Computed mean nearest-neighbour distance, ionisation energy and band gap across films that contain gallium

This entry collects 16 films that contain gallium. For each one, the mean nearest-neighbour distance, ionisation energy and band gap were calculated with PBEsol, and the runs were done in SIESTA.

```
crystal            crystal structure                    film  mean nearest-neighbour distance (Å)  ionisation energy (eV)  band gap (eV)
GaAs(10-10)                 wurtzite                   6.9 Å                               2.4286                     4.9            1.2
Ga2SbAs(11-20)                   R3m                   8.3 Å                               2.5159                     4.7            0.8
GaInSb2(11-20)                  P3m1                   8.9 Å                               2.7011                     4.7            1.0
GaAgSe2(110)                   I-42d                   4.2 Å                               2.4230                     5.9            2.3
Ga2PN(11-20)                    P3m1                   5.3 Å                               2.0200                     5.3            1.0
GaInP2(11-20)                   P3m1                   4.0 Å                               2.3632                     5.6            1.9
GaInBiSb(11-20)                  R3m                   4.5 Å                               2.7188                     4.5            1.0
Ga2InSbAs2(11-20)               P3m1                   4.3 Å                               2.5052                     5.0            1.4
GaCuSe2(110)                   I-42d                   7.9 Å                               2.3912                     5.3            1.2
GaInO3(10-10)               P6_3/mmc                   5.7 Å                               1.9710                     6.3            1.2
GaSb(110)                          –  9 Å, Sb at the surface                               2.6632                     4.6            0.7
GaInBiAs(11-20)                 P3m1                   6.5 Å                               2.5849                     4.6            0.5
GaCuTe2(11-20)                  R-3m                   4.0 Å                               2.5032                     4.9            1.1
LuMg2ScGa2(110)                    –  9 Å, Lu at the surface                               2.7498                     3.5            0.2
LiGaO2(001)                 I4_1/amd                  10.7 Å                               1.9844                     5.7            1.4
GaInSbAs(11-20)                  R3m                   4.4 Å                               2.5469                     5.0            1.4
```

The mean nearest-neighbour distance mostly runs against the ionisation energy. Crystals whose ionisation energy is higher generally show a smaller mean nearest-neighbour distance. The trend does not hold for GaAgSe2(110) compared with Ga2PN(11-20). Although GaAgSe2(110) has the higher ionisation energy, 5.9 eV against 5.3 eV, its mean nearest-neighbour distance of 2.4230 Å is larger than the 2.0200 Å of Ga2PN(11-20). Of all entries, LuMg2ScGa2(110) has the largest mean nearest-neighbour distance (2.7498 Å) and GaInO3(10-10) has the smallest mean nearest-neighbour distance (1.9710 Å).